# Crystals that contain boron: calculated density and mean nearest-neighbour distance

For 11 crystals that contain boron we collect here the density and mean nearest-neighbour distance, obtained from calculations with SevenNet-0 in SevenNet 0.13.0. Only the mean atomic mass is not a calculated quantity here. It is determined by the chemical formula.

```
crystal            density (g/cm³)  mean atomic mass (u)  mean nearest-neighbour distance (Å)
Co3NiB2 (Fmm2)                8.19                    43                                2.119
Ta2BP (R-3m)                 11.60                   101                                2.365
LuNi2B2C (I4/mmm)             8.54                    54                                1.846
GePbB2O6 (R-3)                5.78                    40                                1.560
LaB6 (Pm-3m)                  4.71                    29                                1.860
BC2N (P222_1)                 3.43                    12                                1.554
YAl2BN4 (Pm)                  3.54                    26                                1.713
Zr2Co21B6 (Fm-3m)             8.32                    51                                2.133
SiPbB2O6 (R-3)                5.46                    35                                1.549
VCrB2 (Cm)                    5.92                    31                                1.979
LaB2C2 (P4/mbm)               5.28                    37                                1.800
```

Of the crystals in the table, Ta2BP has the largest mean nearest-neighbour distance, at 2.365 Å, and SiPbB2O6 the smallest, at 1.549 Å. As a rule, crystals with a larger mean nearest-neighbour distance also tend to have a higher density, though the tendency is not strict. The tendency breaks down for LaB6 and GePbB2O6: LaB6 has the larger mean nearest-neighbour distance of the two (1.860 Å against 1.560 Å), yet its density (4.71 g/cm³) is lower than that of GePbB2O6 (5.78 g/cm³).

Not every crystal considered here need be one that can be made. Some exist only on paper, and calculations of this kind cannot settle the question.